Calculated values of band gap and surface energy are given below for 11 films that contain bromine. All were obtained with r2SCAN in VASP.

| crystal | crystal structure | film | band gap (eV) | surface energy (J/m²) |
|---|---|---|---|---|
| AgBr(110) | rock salt | 14.0 Å | 1.2 | 0.36 |
| RbPb2AsBr2(11-20) | P-6m2 | 6.4 Å | 0.8 | 0.32 |
| NaBrO3(001) | P2_13 | 6.7 Å | 5.0 | 0.23 |
| KAgBr2(10-10) | P-3m1 | 14.7 Å | 2.6 | 0.17 |
| Cs2PtBr6(110) | Fm-3m | 7.8 Å | 1.9 | 0.12 |
| CsGeBr2Cl(010) | Cm | 4.0 Å | 3.9 | 0.12 |
| Cs2ScCoBr6(10-10) | P-3m1 | 13.1 Å | 1.2 | 0.12 |
| RbKIBr(110) | P4/mmm | 6.9 Å | 4.8 | 0.11 |
| Cs2MgCdBr6(10-10) | P-3m1 | 19.7 Å | 4.0 | 0.10 |
| Rb2SiI5Br(100) | I4mm | 11.8 Å | 0.7 | 0.09 |
| Cs2SnBr6(111) | Fm-3m | 18.7 Å | 2.0 | 0.08 |

The band gap and the surface energy do not appear to be related in any clear way here. At the ends of the range of the band gap stand NaBrO3(001) (5.0 eV) and Rb2SiI5Br(100) (0.7 eV).